Formation energy, mean nearest-neighbour distance and minimum optical phonon frequency for a set of crystals that contain selenium

We report calculated formation energy, mean nearest-neighbour distance and minimum optical phonon frequency for 9 crystals that contain selenium. Calculations used MACE-MPA-0 in MACE 0.3.16.

| crystal | structure | formation energy (eV/atom) | mean nearest-neighbour distance (Å) | min. optical phonon at Γ (cm⁻¹) |
|---|---|---|---|---|
| GaAgSeO | R3m | -0.547 | 2.39 | -124 |
| Ge4Te2SeS | C2/m | -0.141 | 2.82 | -80 |
| La4P2Se3 | P-6m2 | -1.439 | 2.97 | -71 |
| HfTiSe4 | P-4m2 | -0.860 | 2.60 | -54 |
| GaTlTeSe | P4mm | -0.102 | 3.12 | -53 |
| GaTlTeSe | C2 | -0.315 | 2.72 | 16 |
| Zn6CdTe5Se2 | R3m | -0.525 | 2.62 | 20 |
| Cu4Te2SeS | P3m1 | -0.098 | 2.39 | 32 |
| Mg3Zn5Se8 | Pm | -0.915 | 2.51 | 50 |

The formation energy of Cu4Te2SeS, -0.098 eV/atom, is the maximum of the set. The minimum, -1.439 eV/atom, belongs to La4P2Se3. No correlation between formation energy and minimum optical phonon frequency can be identified from these values. The formation energy averages -0.236 eV/atom over the 5 entries that contain tellurium and -0.940 eV/atom over all other entries. Where the table lists a negative phonon frequency, that frequency is imaginary. Such a mode implies that this form of the structure is not stable.